Films that contain tantalum: work function and density of states near the Fermi level

The table lists work function and density of states near the Fermi level for 14 films that contain tantalum, calculated with r2SCAN in VASP. Before these calculations, the structures were relaxed with PBE.

| crystal | crystal structure | film | work function (eV) | DOS within 0.2 eV of the Fermi level (states/eV per atom) |
|---|---|---|---|---|
| TaReW(10-10) | – | 8 Å, Re at the surface | 4.72 | 0.81 |
| TaWN2(11-20) | P-6m2 | 4.4 Å | 4.04 | 0.73 |
| TaNbN(100) | P4/nmm | 6.3 Å | 3.57 | 0.70 |
| Ta5Al4Ni6(110) | – | 11 Å, Al at the surface | 4.17 | 0.68 |
| TaAl12(001) | Im-3 | 3.8 Å | 4.31 | 0.66 |
| TiTaRu2(110) | – | 9 Å, Ru at the surface | 4.67 | 0.66 |
| Ta3Si5Ge(001) | C2 | 13.3 Å | 4.27 | 0.59 |
| TaNiSi2(100) | Pmn2_1 | 8.2 Å | 4.43 | 0.39 |
| TaNb5P6(010) | Imm2 | 15.1 Å | 4.69 | 0.38 |
| Ta2NbN3(10-10) | P-62c | 9.1 Å | 4.57 | 0.37 |
| Ti3Ta2NbC6(100) | C2/m | 14.0 Å | 3.90 | 0.33 |
| TiTaC2(110) | P4/mmm | 11.0 Å | 3.62 | 0.29 |
| TaPO(010) | P2_1/c | 11.4 Å | 4.62 | 0.27 |
| ZrTaC2(110) | P4/mmm | 9.2 Å | 3.38 | 0.22 |

We see no clear relation between the work function and the density of states near the Fermi level here. For TaNbN(100) and TiTaC2(110) the work function is almost the same, 3.57 eV and 3.62 eV, but the densities of states near the Fermi level differ clearly, at 0.70 states/eV per atom and 0.29 states/eV per atom.